# Calculated shear modulus and minimum optical phonon frequency for crystals that contain magnesium

Below are 10 crystals that contain magnesium, each with its shear modulus and minimum optical phonon frequency as calculated with WC in SIESTA 5.4.2.

```
crystal	structure	shear modulus (GPa)	min. optical phonon at Γ (cm⁻¹)
Mg3SO2	P-3m1	79	177.63
MgGeN2	R3m	63	146.44
Mg3BN3	P4/mmm	53	148.40
Mg3HgF8	C2/m	33	53.31
MgZnO2	Pmn2_1	28	94.29
MgHgSn2As4	I-4	21	35.05
MgZn2Se3	I-4m2	19	53.64
MgZnSe2	Pmn2_1	18	48.74
Mg5Cd3Se8	P222	15	43.61
LuMg2	P6_3/mmc	13	33.73
```

The shear modulus ranges from 13 GPa for LuMg2 up to 79 GPa for Mg3SO2. Crystals with a higher minimum optical phonon frequency mostly have a higher shear modulus too.

Compare MgZnSe2 and MgHgSn2As4. The minimum optical phonon frequency of MgZnSe2 is higher, 48.74 cm⁻¹ against 35.05 cm⁻¹, but its shear modulus is lower: 18 GPa against 21 GPa. If we group by whether the crystals contain selenium, the 3 that do average 17 GPa in shear modulus, and the others 41 GPa.